Calculation of density, minimum direct gap, formation energy and effective hole mass for crystals that contain aluminium

For 12 crystals that contain aluminium, the density, minimum direct gap, formation energy and effective hole mass were calculated with PBEsol using VASP 6.6.1, and the values are given below.

```
crystal	structure	density (g/cm³)	minimum direct gap (eV)	formation energy (eV/atom)	hole mass (mₑ)
Y6AlInN8	C2/m	6.13	0.83	-1.4907	0.674
Al2GaIn2Sb5	C2	5.13	0.43	-0.0953	0.073
AlGa2BAs4	Cm	4.89	0.58	-0.1568	0.143
AlGa4As4P	R3m	4.76	0.80	-0.3491	0.125
Al2GaSb3	Cc	4.65	0.90	-0.1109	0.128
Y2Al3B3N8	Pm	4.12	1.31	-1.0251	1.467
AlGaAsP	P3m1	3.91	1.16	-0.4262	0.206
Al7Sb2As5	R3m	3.88	0.57	-0.3108	0.277
Sc5AlN6	P-6m2	3.66	1.37	-1.8048	0.356
Ti2AlTlS6	Pmm2	3.59	0.93	-0.8761	0.732
Al7BN8	P3m1	3.26	4.04	-1.3683	0.940
Al3GaH12	R-3m	1.45	3.05	0.0417	0.601
```

Crystals with a larger minimum direct gap tend to have a larger effective hole mass as well. An exception is found in Al2GaSb3 and Al7Sb2As5: the minimum direct gap of Al2GaSb3 is larger (0.90 eV against 0.57 eV), yet its effective hole mass is smaller (0.128 mₑ against 0.277 mₑ). AlGaAsP and Y6AlInN8 also depart from the tendency. Although a larger minimum direct gap is obtained for AlGaAsP (1.16 eV, compared with 0.83 eV for Y6AlInN8), its effective hole mass of 0.206 mₑ is smaller than the 0.674 mₑ found for Y6AlInN8.